The table lists density of states near the Fermi level, maximum shift of a host atom and outward shift of the neighbours for 10 point defects in crystals that contain ruthenium. I calculated all values with PBEsol in VASP 6.6.1.

```
crystal    crystal structure                                                       defect  DOS within 0.4 eV of the Fermi level (states/eV per atom)  max. shift of a host atom (Å)  mean outward shift of neighbours (Å)
RuSi               CsCl type                          Si-on-Ru antisite, cell of 32 atoms                                                        0.3                            0.0                                 0.045
PdRuSi4                 R-3m                          Pd-on-Ru antisite, cell of 24 atoms                                                        0.3                            0.0                                 0.043
TiNbRu2O8               Cmm2            Nb-on-Ru antisite (site 1 of 2), cell of 24 atoms                                                        0.3                            0.2                                 0.021
Al3Ru2                I4/mmm                          Al-on-Ru antisite, cell of 25 atoms                                                        0.3                            0.1                                 0.035
Al2CoRu              Heusler                          Al-on-Co antisite, cell of 32 atoms                                                        0.3                            0.1                                 0.110
Al6CuRu5                Cmmm                   Ru vacancy (site 2 of 3), cell of 23 atoms                                                        0.4                            0.0                                −0.023
TiNbRuMo               F-43m                          Ru-on-Ti antisite, cell of 32 atoms                                                        0.8                            0.0                                 0.011
Ir5Ru3                  Amm2            Ru-on-Ir antisite (site 3 of 3), cell of 32 atoms                                                        1.0                            0.0                                −0.009
Pt5Ru3                  C2/m  Ru-on-Pt antisite (next to 7 Pt and 5 Ru), cell of 24 atoms                                                        1.1                            0.1                                −0.033
PtRu                 WC type                          Ru-on-Pt antisite, cell of 36 atoms                                                        1.3                            0.0                                −0.027
```

The density of states near the Fermi level and the outward shift of the neighbours tend to move in opposite directions here. The Ru-on-Ti antisite in TiNbRuMo and the Ru vacancy in Al6CuRu5 go against this. The Ru-on-Ti antisite in TiNbRuMo has the higher density of states near the Fermi level (0.8 states/eV per atom against 0.4 states/eV per atom), yet its outward shift of the neighbours is larger: 0.011 Å against −0.023 Å. Averaged over the 3 crystals that contain aluminium, the density of states near the Fermi level is 0.3 states/eV per atom. For the others it is 0.7 states/eV per atom.